The table below lists 9 films with (10-10) faces with their ionisation energy and electron affinity. All values were calculated with RPBE in SIESTA. All calculations start from structures relaxed beforehand with PBE.

| crystal | crystal structure | film | ionisation energy (eV) | electron affinity (eV) |
|---|---|---|---|---|
| Ca2PbF6(10-10) | P-3m1 | 10.4 Å | 6.40 | 1.638 |
| BN(10-10) | wurtzite | 13.3 Å | 6.37 | 2.480 |
| MgCdSe2(10-10) | P6_3mc | 7.5 Å | 5.73 | 4.097 |
| Mg3Cd3Te2SeS3(10-10) | P31m | 6.5 Å | 5.70 | 3.323 |
| InN(10-10) | wurtzite | 6.2 Å | 5.00 | 4.179 |
| BP(10-10) | wurtzite | 11.1 Å | 4.96 | 4.302 |
| GaAs(10-10) | wurtzite | 10.6 Å | 4.74 | 3.659 |
| TlBiTe2(10-10) | R-3m | 5.3 Å | 4.50 | 4.416 |
| HfTa2O6(10-10) | P-3m1 | 6.3 Å | 4.31 | 4.283 |

Of all crystals here, Ca2PbF6(10-10) comes out with the smallest electron affinity, 1.638 eV. At the other end is TlBiTe2(10-10), with 4.416 eV. On the whole, a higher ionisation energy tends to come with a smaller electron affinity. This does not hold for InN(10-10) and GaAs(10-10). The ionisation energy of InN(10-10) is higher (5.00 eV against 4.74 eV), but its electron affinity of 4.179 eV is larger than the 3.659 eV of GaAs(10-10).